The table lists the effective electron mass and minimum direct gap of 6 crystals that contain selenium, calculated with BLYP+D3(BJ) in SIESTA.

```
crystal            electron mass (mₑ)  minimum direct gap (eV)
Mg3TeSeS (Imm2)                  0.23                     2.50
Mg2ZnCdSe4 (P3m1)                0.14                     1.43
Ga2SeS (P6_3mc)                  0.12                     0.82
Zn3TeSeS (Imm2)                  0.11                     1.14
Ga4Se3S (R3m)                    0.10                     0.54
Cd3TeSeS (Imm2)                  0.07                     0.59
```

Crystals with a larger effective electron mass mostly have a larger minimum direct gap as well. The tendency does not hold between Ga2SeS and Zn3TeSeS: the effective electron mass is 0.12 mₑ for Ga2SeS and 0.11 mₑ for Zn3TeSeS, but the minimum direct gap is 0.82 eV for Ga2SeS and 1.14 eV for Zn3TeSeS, so Ga2SeS has the smaller minimum direct gap. Mg3TeSeS has the largest minimum direct gap in the table, at 2.50 eV, and Ga4Se3S the smallest, at 0.54 eV. Some of the crystals here exist only on paper, and calculations like these do not tell which of them can be made.